Calculated density and maximum atomic spin moment of crystals that contain rhodium

Below are calculated values for 12 crystals that contain rhodium. The table gives the density and maximum atomic spin moment, computed with PBE in the unnamed plane-wave code.

| crystal | density (g/cm³) | max. spin moment of an atom (μB) |
|---|---|---|
| Pt3RhO8 (P2/m) | 10.31 | 0.31 |
| Co2NiRhP2 (P-62m) | 8.10 | 0.45 |
| Cs4PtRhF12 (P-3m1) | 4.81 | 0.55 |
| NiCuRh (Fmm2) | 9.79 | 0.65 |
| Co9Rh (Amm2) | 9.32 | 1.77 |
| Co4NiRh2 (Imm2) | 9.91 | 1.83 |
| Co3Ni2CuRh2 (Fmm2) | 9.70 | 1.89 |
| Co2Pt3Rh (P4/mmm) | 15.97 | 1.98 |
| Fe5CoPd3Rh (P4mm) | 9.48 | 3.05 |
| MnRh2Ge (Heusler) | 9.88 | 3.67 |
| Mn2Rh2Bi3Sb (Pm) | 9.97 | 3.70 |
| FeCuRh2F12 (P-1) | 4.46 | 3.79 |

The highest density belongs to Co2Pt3Rh, at 15.97 g/cm³. The lowest belongs to FeCuRh2F12, at 4.46 g/cm³. The data give no clear trend between the density and the maximum atomic spin moment.